## Data for point defects in crystals that contain aluminium: defect formation energy and gap between filled and empty levels

The table below lists the defect formation energy and gap between filled and empty levels of 19 point defects in crystals that contain aluminium, as I calculated them with PBE+D3(BJ) in VASP.

```
crystal      crystal structure                                                                              defect  defect formation energy (eV)  gap between filled and empty levels (eV)
Al2AsPO8                  P222                                 O vacancy (next to 1 Al and 1 As), cell of 23 atoms                          0.20                                     3.608
AlHO2                   Cmc2_1  O vacancy (4-fold site), +0.8% biaxial strain in the (010) plane, cell of 31 atoms                          7.02                                     3.468
AlCl3                     C2/m           O interstitial, −1.5% biaxial strain in the (001) plane, cell of 33 atoms                         -0.02                                     3.349
Al2GaB3N6                   Cm                                    Ga-on-B antisite (site 1 of 3), cell of 36 atoms                          2.88                                     1.269
Al8Se5S3                  P3m1                                          Se vacancy (site 5 of 5), cell of 47 atoms                          3.00                                     1.028
Al2TeSe                    R3m                                                 Se-on-Te antisite, cell of 52 atoms                         -0.88                                     1.003
Al6Se5S                     Cm                                          Se vacancy (site 1 of 5), cell of 35 atoms                          3.12                                     0.876
AlB3P2N2                    Cm                                           B vacancy (site 1 of 3), cell of 31 atoms                          2.67                                     0.246
Al4TeSe2S                 P3m1                                          Se vacancy (site 1 of 2), cell of 31 atoms                          3.50                                     0.137
ZnAl2SiO6                P-3m1                                                        Zn vacancy, cell of 39 atoms                          5.45                                     0.000
AlBPN                    P-6m2                                                   B-on-P antisite, cell of 48 atoms                          2.23                                     0.000
AlB5P3N3                    Cm                                           B vacancy (site 5 of 5), cell of 35 atoms                          1.59                                     0.000
MgAl2SiO6                P-3m1                                                        Mg vacancy, cell of 39 atoms                          9.26                                     0.000
Al2SeS                   P-6m2                                                  Al-on-S antisite, cell of 72 atoms                          4.66                                     0.000
AlPSe2S2                   P-4                                                    P interstitial, cell of 25 atoms                          1.22                                     0.000
Al4SeS3                   P3m1                                          Al vacancy (site 3 of 4), cell of 31 atoms                          2.97                                     0.000
Al2Se2BrCl                Pmm2        Se-on-Cl antisite, −1.2% biaxial strain in the (001) plane, cell of 24 atoms                          2.03                                     0.000
Al2GaB3P3N3              P-62m                                    Al-on-B antisite (site 2 of 2), cell of 36 atoms                         -0.44                                     0.000
AlSbSe3                   P3m1                                                   Al interstitial, cell of 36 atoms                          0.17                                     0.000
```

There is no clear tendency linking the gap between filled and empty levels with the defect formation energy among these crystals.

All defects are treated as neutral. Their energies refer to exchange of atoms with the pure elements.